### Worked example: density of states near the Fermi level, volume per atom, density and formation energy of crystals of three elements

This exercise uses 12 crystals of three elements. Their density of states near the Fermi level, volume per atom, density and formation energy come from calculations with PBEsol in VASP.

| crystal | DOS within 0.2 eV of the Fermi level (states/eV per atom) | volume per atom (Å³) | density (g/cm³) | formation energy (eV/atom) |
|---|---|---|---|---|
| AlCu2Pt (R3m) | 0.2 | 12.902 | 11.2 | -0.42 |
| GaCuC (half-Heusler) | 0.0 | 10.897 | 7.4 | 0.74 |
| ZnSiAs2 (R3m) | 0.2 | 21.663 | 4.7 | -0.07 |
| Al2Os6C (P4/mmm) | 1.0 | 13.432 | 16.6 | 0.27 |
| Cd2TeS (P4/mmm) | 0.2 | 23.654 | 6.7 | -0.30 |
| LaZnSn (Ima2) | 0.6 | 25.052 | 7.1 | -0.56 |
| GePb4C5 (R3m) | 0.3 | 17.109 | 9.3 | 1.12 |
| K4SnP2 (R-3m) | 0.8 | 35.806 | 2.2 | -0.15 |
| ScTi6Mo (P-6m2) | 1.3 | 16.997 | 5.2 | 0.10 |
| Fe3Pd3Pt2 (P-4m2) | 0.9 | 13.721 | 13.3 | -0.10 |
| In2SbCl (R-3m) | 0.5 | 28.483 | 5.6 | -0.26 |
| NaLi6Sc (R-3m) | 0.8 | 21.946 | 1.0 | 0.15 |

The volume per atom ranges from 10.897 Å³ for GaCuC to 35.806 Å³ for K4SnP2. Sort the crystals by density. The volume per atom then mostly falls. So a higher density tends to mean a smaller volume per atom.

The trend has exceptions. One is LaZnSn. Its density is 7.1 g/cm³, above the 4.7 g/cm³ of ZnSiAs2. But its volume per atom, 25.052 Å³, is larger than the 21.663 Å³ of ZnSiAs2. Consider the masses. The atoms in LaZnSn weigh 107.67 u on average, against 60.83 u in ZnSiAs2. That is why LaZnSn is the denser crystal even though its volume per atom is larger. Density is mean atomic mass over volume per atom. Fe3Pd3Pt2 and GaCuC give a second exception. Fe3Pd3Pt2 has the higher density, 13.3 g/cm³ against 7.4 g/cm³. Yet its volume per atom is larger, at 13.721 Å³ against 10.897 Å³ for GaCuC. Fe3Pd3Pt2 takes up more volume per atom than GaCuC, yet it is denser. The reason is the mean atomic mass, which is 109.62 u for Fe3Pd3Pt2 and 48.43 u for GaCuC. Since density is this mass divided by the volume per atom, the heavier atoms decide the result. Take the 3 crystals that contain carbon. Their volume per atom is 13.813 Å³ on average. The remaining crystals average 22.247 Å³.